Calculated maximum shift of a host atom, outward shift of the neighbours and defect formation energy of point defects in crystals that contain arsenic

Calculated values (MACE-MPA-0, MACE) of the maximum shift of a host atom, outward shift of the neighbours and defect formation energy for 10 point defects in crystals that contain arsenic follow.

```
crystal    crystal structure                                                                defect  max. shift of a host atom (Å)  mean outward shift of neighbours (Å)  defect formation energy (eV)
Al2SbAs                 P3m1                            As vacancy (site 2 of 3), cell of 47 atoms                            1.5                                 -0.49                          3.09
Ga3In2As5               Imm2                                          In vacancy, cell of 29 atoms                            0.4                                 -0.35                          1.92
In2SbAs                 R-3m                                          As vacancy, cell of 27 atoms                            0.4                                  0.36                          0.32
Al2AsP                   R3m                                    P-on-As antisite, cell of 52 atoms                            0.1                                 -0.07                         -0.35
GaInSbAs                P3m1                           Ga vacancy (next to 4 As), cell of 35 atoms                            0.4                                 -0.07                          2.10
Pd3Pb2As                R-3m                                   Pb-on-Pd antisite, cell of 24 atoms                            0.2                                  0.11                          1.27
InAs                wurtzite  As vacancy, +2% biaxial strain in the (0001) plane, cell of 35 atoms                            0.5                                 -0.49                          1.52
Al7Sb3As4                R3m                            Al vacancy (site 2 of 7), cell of 41 atoms                            0.4                                 -0.33                          1.78
GaIn4As5                Imm2                     As-on-In antisite (site 2 of 2), cell of 30 atoms                            0.1                                 -0.04                          1.42
GaInAs2                 P3m1                                   As-on-Ga antisite, cell of 36 atoms                            0.1                                  0.07                          1.45
```

The tendency is clear but not strict: a higher defect formation energy usually means a smaller outward shift of the neighbours. An exception: the Ga vacancy in GaInSbAs, with defect formation energy 2.10 eV, has an outward shift of the neighbours of -0.07 Å, while the As vacancy in InAs, with defect formation energy 1.52 eV, has -0.49 Å. So the Ga vacancy in GaInSbAs has the higher defect formation energy, but its outward shift of the neighbours is larger.

The energies are for neutral defects, with the pure elements as the source and sink of atoms.